Density and formation energy of crystals of space group P-6m2

Here you find 10 crystals of space group P-6m2 with their density and formation energy, all calculated with PBEsol using VASP.

\begin{tabular}{lrr}
\hline
crystal & density (g/cm³) & formation energy (eV/atom) \\
\hline
AlCu2BC2 & 5.274 & 0.80 \\
Ru2CO & 9.542 & 0.17 \\
PtIr9 & 22.436 & 0.10 \\
Ga6CoCu & 7.372 & -0.04 \\
Al6CoAg & 4.377 & -0.06 \\
Al9Ni & 3.238 & -0.07 \\
Al2Ni7Pb2 & 9.732 & -0.07 \\
YGaNi3Bi & 9.033 & -0.29 \\
Y2TlP3 & 5.809 & -0.78 \\
GdYTe2 & 7.238 & -1.40 \\
\hline
\end{tabular}

No crystal in the table has a formation energy above that of AlCu2BC2 (0.80 eV/atom) or below that of GdYTe2 (−1.40 eV/atom). I find no clear connection between density and formation energy among these crystals. If I take only the 3 crystals that contain yttrium, the mean formation energy is −0.82 eV/atom. Without them it is 0.12 eV/atom.